**Films with (010) faces: surface energy and mean nearest-neighbour distance from calculation**

Using the chgnet package, the surface energy and mean nearest-neighbour distance of the 14 films with (010) faces collected in this table were computed with CHGNet 0.3.0.

| crystal | crystal structure | film | surface energy (J/m²) | mean nearest-neighbour distance (Å) |
|---|---|---|---|---|
| WMo(010) | Imma | 6.7 Å | 2.07 | 2.694 |
| HfPdSi(010) | Pnma | 3.8 Å | 1.21 | 2.553 |
| ZnCd3Se2S2(010) | Cm | 6.3 Å | 0.19 | 2.462 |
| PtSi(010) | Pnma | 7.3 Å | 0.72 | 2.398 |
| NbMnP(010) | Pnma | 7.2 Å | 1.17 | 2.340 |
| CsO(010) | Immm | 6.4 Å | 0.02 | 2.181 |
| NbWCN(010) | Cm | 8.7 Å | 1.70 | 2.119 |
| Sc3AlN4(010) | C2/m | 7.7 Å | 1.49 | 2.060 |
| CoNiF4(010) | Cmmm | 13.3 Å | 0.39 | 2.011 |
| ZrO2(010) | P2_1/c | 5.2 Å | 1.61 | 2.007 |
| Li2PdO2(010) | Immm | 3.8 Å | 0.42 | 1.963 |
| TiNbO4(010) | Cmmm | 6.8 Å | 0.31 | 1.917 |
| FeB(010) | Pnma | 5.9 Å | 1.68 | 1.900 |
| V2O5(010) | Pmmn | 11.6 Å | 0.46 | 1.728 |

At the upper end of the range of mean nearest-neighbour distance lies WMo(010) with 2.694 Å, and at the lower end V2O5(010) with 1.728 Å. For these entries, knowing the mean nearest-neighbour distance does not allow the surface energy to be judged in any clear way. Despite nearly equal mean nearest-neighbour distance (2.011 Å for CoNiF4(010), 2.007 Å for ZrO2(010)), these two crystals differ clearly in surface energy (0.39 J/m² and 1.61 J/m²).